## Table of films that contain arsenic: band gap, work function, surface energy and mean nearest-neighbour distance

Below, the band gap, work function, surface energy and mean nearest-neighbour distance of 12 films that contain arsenic are shown. These values were obtained from PBE calculations in Quantum ESPRESSO.

```
crystal	crystal structure	film	band gap (eV)	work function (eV)	surface energy (J/m²)	mean nearest-neighbour distance (Å)
LaAs(001)	rock salt	9.3 Å	0.000	3.7	0.56	3.043
Cs2ZrAsP(010)	Immm	5.3 Å	0.000	2.9	0.20	2.927
LaZn2InAs(100)	P4/nmm	7.1 Å	0.000	3.9	0.59	2.777
RbRuMoAs2(100)	I-4m2	7.8 Å	0.000	3.8	1.07	2.714
SrPd2As2(100)	I4/mmm	8.9 Å	0.000	3.9	0.71	2.642
NbAs(100)	I4_1md	6.9 Å	0.000	4.6	2.15	2.568
TaAsP(110)	C2/m	12.3 Å	0.000	5.0	1.37	2.554
BaNi2As2(001)	C2/m	11.9 Å	0.000	4.1	0.59	2.518
Nb3AsP2(010)	Imm2	10.1 Å	0.000	4.6	2.39	2.497
MnNiAs(110)	half-Heusler	4.0 Å	0.000	4.3	1.25	2.363
NiAs(11-20)	NiAs type	7.3 Å	0.000	4.9	0.89	2.362
AlGa2As2N(100)	I-4m2	7.6 Å	0.000	4.7	0.50	2.204
```

The mean nearest-neighbour distance ranges from 2.204 Å for AlGa2As2N(100) to 3.043 Å for LaAs(001). Crystals with a larger mean nearest-neighbour distance mostly have a smaller work function. This is a tendency, not a strict rule. Against this tendency, the work function of TaAsP(110) (5.0 eV) is larger than that of MnNiAs(110) (4.3 eV), although TaAsP(110) has a larger mean nearest-neighbour distance (2.554 Å against 2.363 Å). A further exception is given by NbAs(100) and BaNi2As2(001). The mean nearest-neighbour distance of NbAs(100) is larger, 2.568 Å compared with 2.518 Å. Its work function, however, is larger: 4.6 eV for NbAs(100), 4.1 eV for BaNi2As2(001).